**Calculated mean nearest-neighbour distance and density for crystals that contain silicon**

We calculated mean nearest-neighbour distance and density for 8 crystals that contain silicon with revPBE, using SIESTA 5.4.2. The table gives the results.

| crystal | mean nearest-neighbour distance (Å) | density (g/cm³) |
|---|---|---|
| ZnSiP2 (Pmn2_1) | 2.2723 | 3.2 |
| ZrSi2N4 (Pm) | 1.8113 | 3.8 |
| ZrSiC2 (P6_3mc) | 1.9965 | 4.4 |
| VNi4Si10 (R-3m) | 2.3666 | 4.5 |
| HfSi5Ge5C (Cm) | 2.2865 | 4.5 |
| Zr3Ti4VSi8 (Pmm2) | 2.6233 | 4.7 |
| Ti3TaSi4 (Pmmm) | 2.6132 | 5.9 |
| Ni2PtRuSi2Ge2 (P1) | 2.3955 | 8.7 |

In most cases, the mean nearest-neighbour distance increases as the density does. The trend does not hold for Ni2PtRuSi2Ge2 and Zr3Ti4VSi8. With 8.7 g/cm³ against 4.7 g/cm³, the density of Ni2PtRuSi2Ge2 is higher, while its mean nearest-neighbour distance, 2.3955 Å against 2.6233 Å, is smaller. Of the crystals listed, Zr3Ti4VSi8 has the largest mean nearest-neighbour distance (2.6233 Å) and ZrSi2N4 the smallest mean nearest-neighbour distance (1.8113 Å).